Table of formation energy, minimum direct gap and effective hole mass: crystals of three elements

For this table we calculated the formation energy, minimum direct gap and effective hole mass of 6 crystals of three elements, using PBE as implemented in CP2K. Mean atomic masses are taken from the formulas and are not part of the calculated output.

```
crystal            formation energy (eV/atom)  mean atomic mass (u)  minimum direct gap (eV)  hole mass (mₑ)
SiTeO4 (Cmmm)                          -1.345                 36.61                    1.136             0.5
Sc4InN5 (R3m)                          -1.276                 36.47                    1.803             0.6
YAlN2 (I4_1/amd)                       -1.258                 35.98                    1.119             0.4
SnPb4Te5 (I4/mmm)                      -0.388                158.55                    0.564             0.1
B2PN (Pmc2_1)                          -0.380                 16.65                    1.059             0.3
LiSbS3 (R3c)                           -0.319                 44.98                    0.568             0.9
```

As a rule of thumb for this set, the larger the minimum direct gap, the lower the formation energy, with some exceptions. An example that goes the other way: the minimum direct gap of Sc4InN5 (1.803 eV) is larger than that of SiTeO4 (1.136 eV), and still Sc4InN5 has a higher formation energy, -1.276 eV/atom compared with -1.345 eV/atom. At the upper end of the formation energy range is LiSbS3, with -0.319 eV/atom. At the lower end is SiTeO4, with -1.345 eV/atom.